Calculated values of formation energy, band gap and lattice parameter c for crystals of space group P6_222 that contain silicon

The following table holds the formation energy, band gap and lattice parameter c of 6 crystals of space group P6_222 that contain silicon. Each value was obtained from an r2SCAN calculation in VASP.

\begin{tabular}{lrrr}
\hline
crystal & formation energy (eV/atom) & band gap (eV) & c (Å) \\
\hline
SiSe2 & -0.2305 & 1.271 & 7.316 \\
SiS2 & -0.4756 & 2.373 & 6.917 \\
WSi2 & -0.2310 & 0.151 & 6.608 \\
NbSi2 & -0.5339 & 0.000 & 6.574 \\
TaSi2 & -0.4479 & 0.000 & 6.555 \\
SiO2 & -3.0489 & 6.285 & 5.544 \\
\hline
\end{tabular}

Crystals with a larger lattice parameter c tend to have a higher formation energy as well. One exception is SiS2. Its lattice parameter c of 6.917 Å exceeds the 6.608 Å of WSi2, but its formation energy (-0.4756 eV/atom) is lower than that of WSi2 (-0.2310 eV/atom). At 7.316 Å, the lattice parameter c of SiSe2 is the largest in the table. At the other end stands SiO2, with 5.544 Å.